Crystals of space group P3m1: density, elastic constant C11 and mean nearest-neighbour distance

The density, elastic constant C11 and mean nearest-neighbour distance given here for 13 crystals of space group P3m1 are computed values. They come from PET-MAD-S 1.6+D3(BJ) calculations carried out with UPET. The mean atomic mass in the table comes from the formula alone. No calculation was needed for it.

```
crystal      density (g/cm³)  C11 (GPa)  mean nearest-neighbour distance (Å)  mean atomic mass (u)
In8Te2Se3S3             5.28         66                                2.651                    94
Ga4Te2SeS               5.06         87                                2.482                    81
MgCdHgS3                4.93         80                                2.492                    72
ZrHfSe2S2               5.71        127                                2.594                    82
GeSeS                   4.80        129                                2.468                    61
SiSeS                   3.93        174                                2.368                    46
SiSnSe3S                5.06        122                                2.550                    69
Sn4Te3SeS4              5.48         84                                2.701                    89
Al4Te2SeS               3.65         86                                2.516                    59
NaBiSe2                 4.95         40                                2.736                    97
AlGa2Sb3                5.14         95                                2.646                    89
In4Te2SeS               5.45         62                                2.710                   103
Ga7InTe3Se5             5.27         83                                2.513                    86
```

There is an inverse tendency between mean atomic mass and elastic constant C11. Crystals with a higher mean atomic mass mostly show a lower elastic constant C11. AlGa2Sb3 and MgCdHgS3 run against this trend. AlGa2Sb3 has the higher mean atomic mass (89 u against 72 u). Yet its elastic constant C11 is higher, at 95 GPa against 80 GPa. The elastic constant C11 of SiSeS is the highest in this set, at 174 GPa. At the other end, NaBiSe2 has an elastic constant C11 of 40 GPa.

Some of these crystals exist only on paper. Calculations of this kind do not show whether all of them can be made.